Computed maximum shift of a host atom and defect formation energy of selected point defects in crystals that contain oxygen

This table holds calculated maximum shift of a host atom and defect formation energy for 8 point defects in crystals that contain oxygen. The calculations were done in VASP at the PBEsol level.

```
crystal,crystal structure,defect,max. shift of a host atom (Å),defect formation energy (eV)
SiCO4,P2_1,"O vacancy (site 3 of 4), cell of 23 atoms",0.34,4.92
CdO,zinc blende,"Cd interstitial, cell of 33 atoms",1.46,3.76
ZnSiO3,R32,"H interstitial, cell of 41 atoms",0.40,3.17
CoO,R-3m,"O vacancy, cell of 27 atoms",0.16,2.56
NiO,R-3m,"H interstitial, cell of 29 atoms",0.29,1.54
MgMnO3,R-3,"Mg-on-Mn antisite, cell of 40 atoms",0.15,1.26
RbKSn2O3,R-3m,"K-on-Rb antisite, +1% biaxial strain in the (0001) plane, cell of 28 atoms",0.03,-0.03
SrBi2O6,P-31m,"H interstitial, cell of 28 atoms",0.30,-1.01
```

In most cases, the crystals with a higher defect formation energy are also those with a larger maximum shift of a host atom. The tendency does not hold for the O vacancy in CoO and the H interstitial in SrBi2O6. With 2.56 eV against -1.01 eV, the O vacancy in CoO has the higher defect formation energy, but with 0.16 Å against 0.30 Å, its maximum shift of a host atom is smaller. No crystal in the table exceeds the maximum shift of a host atom of the Cd interstitial in CdO, which is 1.46 Å, and none falls below that of the K-on-Rb antisite in RbKSn2O3, which is 0.03 Å. The defect energies refer to neutral defects, with atoms exchanged with the pure elements.